# Calculated density of states near the Fermi level and work function of films with (110) faces

This table contains calculated values of density of states near the Fermi level and work function for 10 films with (110) faces. All calculations were done in GPAW using PBEsol.

```
crystal        crystal structure                     film  DOS within 0.2 eV of the Fermi level (states/eV per atom)  work function (eV)
Au(110)                        –   9 Å, Au at the surface                                                       0.32                 5.1
YAlSi(110)                  Cmcm                   11.1 Å                                                       0.46                 4.1
Mn2PdPt(110)                Pmmm                    4.4 Å                                                       0.47                 4.6
VWSi2Ge2(110)             P4/mmm                    4.6 Å                                                       0.77                 4.5
MnTe(110)                      –  10 Å, Mn at the surface                                                       0.78                 4.0
LaMgAg2(110)                   –  10 Å, La at the surface                                                       0.79                 2.8
NiCu(110)                 P4/nmm                    7.0 Å                                                       1.12                 4.9
Nb3Co2Mo(110)               Fmm2                    8.5 Å                                                       1.15                 4.3
V2RhIr(110)                    –   8 Å, Rh at the surface                                                       1.24                 4.7
Ni2Pt(110)                     –   7 Å, Pt at the surface                                                       1.72                 5.3
```

Comparing the density of states near the Fermi level with the work function for these crystals gives no clear relation. The density of states near the Fermi level of MnTe(110) is 0.78 states/eV per atom and that of LaMgAg2(110) is 0.79 states/eV per atom, almost equal. Their work functions differ clearly, 4.0 eV against 2.8 eV. With 5.3 eV, Ni2Pt(110) has the largest work function in the table, while LaMgAg2(110) has the smallest, 2.8 eV.